### Crystals of space group Pnnm and their calculated mean nearest-neighbour distance and density of states near the Fermi level

For each of 8 crystals of space group Pnnm, the workflow calculated the mean nearest-neighbour distance and density of states near the Fermi level with PBE, using VASP. The results are collected in the following table.

| crystal | mean nearest-neighbour distance (Å) | DOS within 0.2 eV of the Fermi level (states/eV per atom) |
|---|---|---|
| AgAs2 | 2.546 | 0.3 |
| CoAs2 | 2.353 | 0.3 |
| Ag3Pt | 2.857 | 0.4 |
| NiPtSn2 | 2.655 | 0.4 |
| VSe2 | 2.485 | 0.4 |
| CrSb2 | 2.723 | 0.5 |
| Ag3Ir | 2.753 | 0.6 |
| LiO2 | 1.585 | 0.6 |

Of the crystals in the table, Ag3Pt has the largest mean nearest-neighbour distance, at 2.857 Å, and LiO2 the smallest mean nearest-neighbour distance, at 1.585 Å. The values for mean nearest-neighbour distance and density of states near the Fermi level appear unrelated in this table.